### The distance to the site's neighbours and change in volume per atom of point defects in crystals that contain tellurium

Using r2SCAN calculations run in VASP, the distance to the site's neighbours and change in volume per atom were determined for 14 point defects in crystals that contain tellurium. The results are shown below.

| crystal | crystal structure | defect | mean distance to neighbours (Å) | change in volume (%) |
|---|---|---|---|---|
| Ge4Te3Se | Pmc2_1 | 12.5% Sb | 3.052 | 0.472 |
| Cd4Te2SeS | R3m | Ga-doped, cell of 32 atoms | 2.614 | -0.287 |
| Li2Te | antifluorite | 25% As | 2.637 | -5.695 |
| GaIn3Te3Se | Cm | 8.33% I | 2.865 | 2.289 |
| Te | P3_121 | 5.56% Be | 2.448 | -7.612 |
| Ti4TeS3 | P-6m2 | 25% W | 2.452 | -1.449 |
| Zn3CdTe2Se2 | Pm | P-doped, cell of 32 atoms | 2.358 | -1.165 |
| CdHg3Te4 | P-43m | Ga-doped, cell of 32 atoms | 2.674 | -0.397 |
| Ga4SnSb2Te | I-42m | Se-doped, cell of 32 atoms | 2.622 | -1.273 |
| ReMoTe2S2 | Imm2 | 12.5% Bi | 2.985 | 1.032 |
| MgTe | R3m | P-doped, cell of 24 atoms | 2.536 | -2.442 |
| Cs2TeI6 | Fm-3m | Hf-doped, cell of 36 atoms | 2.850 | -0.569 |
| Mg3Te2Se | I-4m2 | 16.7% Mn | 2.661 | -0.752 |
| PbTe | rock salt | Hg-doped, cell of 32 atoms | 3.185 | -1.042 |

The distance to the site's neighbours and the change in volume per atom broadly rise together. Where the distance to the site's neighbours is larger, the change in volume per atom is usually larger too. Comparing Li2Te with 25% As with P-doped Zn3CdTe2Se2 shows a departure from the tendency: Li2Te with 25% As has the larger distance to the site's neighbours (2.637 Å versus 2.358 Å) but the smaller change in volume per atom (-5.695 % versus -1.165 %). The change in volume per atom ranges from -7.612 % for Te with 5.56% Be to 2.289 % for GaIn3Te3Se with 8.33% I.